# Calculated maximum zone-centre phonon frequency without LO shift and volume per atom for crystals of space group Cmme

The table below gives the maximum zone-centre phonon frequency without LO shift and volume per atom of 13 crystals of space group Cmme, calculated with PET-OMat-S in UPET. The mean atomic mass listed here requires no calculation beyond averaging the atomic masses in the formula.

| crystal | max. phonon at Γ, no LO shift (cm⁻¹) | volume per atom (Å³) | mean atomic mass (u) |
|---|---|---|---|
| CoCu | 278.48 | 11.437 | 61.2 |
| Cu3Rh | 248.05 | 12.703 | 73.4 |
| CoRu | 249.81 | 12.896 | 80.0 |
| HfCoNiSi2 | 505.85 | 13.441 | 70.5 |
| Al2CuRu | 475.52 | 13.494 | 54.6 |
| WMoSi4 | 429.62 | 13.627 | 65.4 |
| WMo3 | 248.95 | 15.889 | 117.9 |
| WMo | 244.64 | 15.986 | 139.9 |
| ScGeSbS4 | 273.33 | 22.216 | 52.5 |
| ScGeSbSe4 | 227.15 | 25.300 | 79.3 |
| Li3AuSe2 | 510.09 | 26.166 | 62.6 |
| Li3AgSe2 | 573.48 | 26.568 | 47.8 |
| Li3TlSe2 | 488.41 | 32.320 | 63.9 |

Taken as a whole, the table suggests that a lower maximum zone-centre phonon frequency without LO shift usually accompanies a higher mean atomic mass. HfCoNiSi2 and ScGeSbS4 illustrate an exception: the mean atomic mass of HfCoNiSi2 (70.5 u) is higher than that of ScGeSbS4 (52.5 u), but the maximum zone-centre phonon frequency without LO shift of HfCoNiSi2 (505.85 cm⁻¹) is higher than that of ScGeSbS4 (273.33 cm⁻¹). In terms of maximum zone-centre phonon frequency without LO shift, Li3AgSe2 (573.48 cm⁻¹) and ScGeSbSe4 (227.15 cm⁻¹) mark the two ends of the range. These results do not establish that all the crystals listed can be made, and some of them exist only on paper.